Point defects in crystals that contain scandium: maximum shift of a host atom, outward shift of the neighbours and maximum gap near the Fermi level

Each row of the table is one of 14 point defects in crystals that contain scandium. The columns give the maximum shift of a host atom, outward shift of the neighbours and maximum gap near the Fermi level. These are results of PBE calculations in the unnamed plane-wave code.

| crystal | crystal structure | defect | max. shift of a host atom (Å) | mean outward shift of neighbours (Å) | max. gap near the Fermi level (eV) |
|---|---|---|---|---|---|
| Sc2InN3 | Immm | Sc-on-In antisite, cell of 30 atoms | 0.08 | -0.062 | 1.1 |
| YSc5In2N8 | R3m | Sc-on-In antisite (site 2 of 2), cell of 48 atoms | 0.06 | -0.055 | 0.6 |
| ScAlN2 | Pmn2_1 | N vacancy (next to 3 Al and 1 Sc), cell of 31 atoms | 0.13 | 0.003 | 1.2 |
| ScInN2 | R-3m | N vacancy (next to 3 In and 3 Sc), cell of 31 atoms | 0.09 | 0.037 | 0.8 |
| YSc2InN4 | R3m | N vacancy (next to 3 Sc and 3 Y), cell of 31 atoms | 0.08 | 0.066 | 0.5 |
| Sc3AlN4 | C2/m | N vacancy (next to 2 Al and 4 Sc), cell of 31 atoms | 0.12 | 0.080 | 0.4 |
| Sc2AlInN4 | Cm | Sc-on-Al antisite, cell of 32 atoms | 0.10 | 0.080 | 1.3 |
| ScAl3C3 | P6_3/mmc | Sc vacancy, cell of 55 atoms | 0.31 | 0.097 | 0.2 |
| Sc3InN4 | Pmm2 | In vacancy, cell of 31 atoms | 0.20 | 0.117 | 1.6 |
| ScInCdO4 | R3m | Cd vacancy, cell of 27 atoms | 0.16 | 0.148 | 1.4 |
| ScGaCu2O4 | P-3m1 | Ga vacancy, cell of 31 atoms | 0.21 | 0.191 | 1.6 |
| ScInO3 | R32 | In vacancy, cell of 39 atoms | 0.29 | 0.212 | 2.6 |
| LuScTa2O8 | C2 | Ta vacancy (site 2 of 2), cell of 23 atoms | 0.28 | 0.243 | 3.2 |
| Sc2GaN3 | P3m1 | Ga vacancy (site 1 of 2), cell of 35 atoms | 0.57 | 0.487 | 1.1 |

The largest maximum shift of a host atom in the table belongs to the Ga vacancy in Sc2GaN3, at 0.57 Å. The smallest belongs to the Sc-on-In antisite in YSc5In2N8, at 0.06 Å. Crystals with a larger maximum shift of a host atom mostly have a larger outward shift of the neighbours as well. Not every pair follows the trend. For the Sc vacancy in ScAl3C3, the maximum shift of a host atom is 0.31 Å and the outward shift of the neighbours is 0.097 Å. For the Ga vacancy in ScGaCu2O4, they are 0.21 Å and 0.191 Å. So the Sc vacancy in ScAl3C3 has the larger maximum shift of a host atom but the smaller outward shift of the neighbours. Group the crystals by whether they contain indium. There are 8 that do, with a mean maximum shift of a host atom of 0.13 Å. The others have a mean maximum shift of a host atom of 0.27 Å.